Substitution energy, maximum gap near the Fermi level and change in volume per atom of point defects in crystals that contain silver

Substitution energy, maximum gap near the Fermi level and change in volume per atom of 6 point defects in crystals that contain silver, from r2SCAN calculations in VASP.

| crystal | crystal structure | defect | substitution energy (eV) | max. gap near the Fermi level (eV) | change in volume (%) |
|---|---|---|---|---|---|
| CrAgSe2 | R3m | Cu-doped, cell of 28 atoms | 0.23 | 0.423 | -1.288 |
| Mg2InAgTe4 | I-42m | Ge-doped, cell of 32 atoms | 1.72 | 0.642 | -0.456 |
| BeAg2SnS4 | I-4 | In-doped, cell of 32 atoms | 0.16 | 1.437 | -0.144 |
| AlGaAg2Se4 | I-4 | Zn-doped, cell of 32 atoms | 1.59 | 1.218 | -0.121 |
| ZnAg2SiO4 | Pc | Ge-doped, cell of 32 atoms | 3.63 | 0.879 | 1.438 |
| Ag2CO3 | P2_1/m | Si-doped, cell of 36 atoms | -3.39 | 0.635 | 1.581 |

Change in volume per atom is largest for Si-doped Ag2CO3 (1.581 %) and smallest for Cu-doped CrAgSe2 (-1.288 %). Here, knowing change in volume per atom says little about maximum gap near the Fermi level. Defect energies are for neutral defects, with atoms exchanged with the pure elements.